## Computed volume per atom and band gap of crystals that contain hydrogen

The table below lists the volume per atom and band gap of 7 crystals that contain hydrogen, calculated with PW91 in VASP 6.6.1. The mean atomic mass in the table is not a result of the calculations. It follows directly from the formula.

| crystal | structure | volume per atom (Å³) | band gap (eV) | mean atomic mass (u) |
|---|---|---|---|---|
| Cd2AsH | P4/mmm | 18.94 | 0.0 | 75.2 |
| YHSe | P-6m2 | 16.69 | 1.6 | 56.3 |
| Mg2AsH | P4/mmm | 16.46 | 0.0 | 31.1 |
| Sr2OsH6 | Fm-3m | 12.45 | 2.4 | 41.3 |
| Ca2OsH6 | Fm-3m | 10.53 | 2.7 | 30.7 |
| MgH2 | rutile | 10.14 | 3.8 | 8.8 |
| LiTaNbHO6 | R3 | 9.87 | 2.9 | 37.8 |

Cd2AsH has the largest volume per atom in the table, 18.94 Å³, and LiTaNbHO6 the smallest, 9.87 Å³. Looking down the columns, the crystals with the larger band gap usually have the smaller volume per atom. Compare YHSe and Mg2AsH: the band gap is larger for YHSe (1.6 eV, against 0.0 eV), but the volume per atom is larger (16.69 Å³, against 16.46 Å³).